Calculated volume per atom and maximum zone-centre phonon frequency without LO shift for crystals that contain phosphorus

For 9 crystals that contain phosphorus, the volume per atom and maximum zone-centre phonon frequency without LO shift were calculated with PBEsol in VASP. The results are listed in the table below.

```
crystal     structure  volume per atom (Å³)  max. phonon at Γ, no LO shift (cm⁻¹)
AlTlAsP          Pmm2                  24.8                                399.17
NaZnP    half-Heusler                  18.5                                296.01
Al4PN3             Pm                  12.5                                713.50
AlSiP             R3m                  20.4                                491.40
Y3TlP4          Pm-3m                  22.3                                281.13
Al3Sb2P        Cmc2_1                  25.9                                413.23
MgAgP          P4/nmm                  17.3                                330.60
BaPd2P2        P4/mmm                  19.9                                325.13
Ga3SbP2          Imm2                  22.6                                362.21
```

The table shows no clear relation between maximum zone-centre phonon frequency without LO shift and volume per atom. The volume per atom ranges from 12.5 Å³ for Al4PN3 to 25.9 Å³ for Al3Sb2P.